**Surface energy and mean nearest-neighbour distance across films with (100) faces that contain silicon**

Here we have 10 films with (100) faces that contain silicon, and the table gives their surface energy and mean nearest-neighbour distance as we calculate them with PBE in the unnamed code.

| crystal | crystal structure | film | surface energy (J/m²) | mean nearest-neighbour distance (Å) |
|---|---|---|---|---|
| ZrTaIr2Si2(100) | Pmn2_1 | 7.8 Å | 2.6 | 2.4709 |
| CrCoSi2(100) | P2_1 | 9.1 Å | 2.4 | 2.2850 |
| HfSi(100) | Pnma | 17.2 Å | 2.4 | 2.5742 |
| W2MoSi6(100) | Fmmm | 6.8 Å | 2.2 | 2.5505 |
| Ti2Si3Ge(100) | C2 | 4.2 Å | 1.5 | 2.4681 |
| LaNi2SiSn(100) | I4mm | 6.4 Å | 1.2 | 2.4410 |
| CoIrSiGe(100) | P2_1 | 14.1 Å | 1.2 | 2.3859 |
| Ni3IrSi2Ge2(100) | I4mm | 11.6 Å | 1.0 | 2.3882 |
| SiO2(100) | rutile | 6.4 Å | 0.9 | 1.7377 |
| K2CdSiSe4(100) | I-4 | 3.8 Å | 0.3 | 2.5928 |

If we scan the surface energy column, ZrTaIr2Si2(100) comes out on top and K2CdSiSe4(100) ends up at the bottom. If we plot surface energy against mean nearest-neighbour distance for these crystals, we get no clear pattern.